# Calculated outward shift of the neighbours and gap between filled and empty levels of point defects in crystals that contain oxygen

The table lists outward shift of the neighbours and gap between filled and empty levels for 8 point defects in crystals that contain oxygen. All values were calculated with LDA in VASP 6.6.1.

| crystal | crystal structure | defect | mean outward shift of neighbours (Å) | gap between filled and empty levels (eV) |
|---|---|---|---|---|
| ScZnAlO4 | Imma | Zn-on-Sc antisite, cell of 28 atoms | 0.0 | 0.0 |
| Li2MnO3 | C2/m | Li vacancy (site 1 of 3), cell of 35 atoms | 0.1 | 0.0 |
| NaIO4 | I4_1/a | I vacancy, cell of 23 atoms | -0.7 | 0.4 |
| ScInCu2O4 | P-3m1 | In-on-Cu antisite, cell of 32 atoms | 0.2 | 0.5 |
| CrClO | – | Cl vacancy, sheet, cell of 23 atoms | 0.0 | 0.5 |
| MgSn2O4 | Imma | Sn-on-Mg antisite, cell of 28 atoms | 0.3 | 0.9 |
| Mg2TiGeO6 | R3 | Ti-on-Ge antisite, cell of 40 atoms | 0.0 | 3.4 |
| SiO2 | I-42d | O vacancy, cell of 23 atoms | -0.3 | 5.3 |

The outward shift of the neighbours and the gap between filled and empty levels show no clear relation in this table.